Calculated net spin moments per atom of crystals that contain copper

The net spin moments per atom of 8 crystals that contain copper were calculated with optB86b-vdW by means of VASP. The values are reported in the table below. The geometries had been obtained in advance by relaxation with PBEsol. The mean atomic mass is included for comparison. It is obtained from the formula rather than from the calculations.

| crystal | structure | net moment per atom (μB) | mean atomic mass (u) |
|---|---|---|---|
| MnCu2SnTe4 | I-42m | 0.564 | 101.4 |
| MnCu2SnSe4 | I-42m | 0.591 | 77.1 |
| TiCu | Pmma | 0.128 | 55.7 |
| AlCo2Cu | C2/c | 0.481 | 52.1 |
| Mn3CuN | P-4m2 | 0.001 | 48.5 |
| Al2CuO4 | spinel | 0.143 | 25.9 |
| Mg5Cu2O7 | C2/m | 0.087 | 25.8 |
| LiCuO2 | R-3m | 0.000 | 25.6 |

Among the crystals listed, MnCu2SnSe4 has the largest net spin moment per atom, at 0.591 μB, whereas the smallest net spin moment per atom, 0.000 μB, belongs to LiCuO2. Crystals with a higher mean atomic mass tend to have a larger net spin moment per atom as well. An exception is provided by MnCu2SnTe4 and MnCu2SnSe4. The mean atomic mass is higher for MnCu2SnTe4, at 101.4 u compared with 77.1 u, yet the net spin moment per atom of MnCu2SnTe4 is smaller, at 0.564 μB compared with 0.591 μB. The mean net spin moment per atom is 0.077 μB among the 3 crystals that contain oxygen and 0.353 μB among the remaining ones.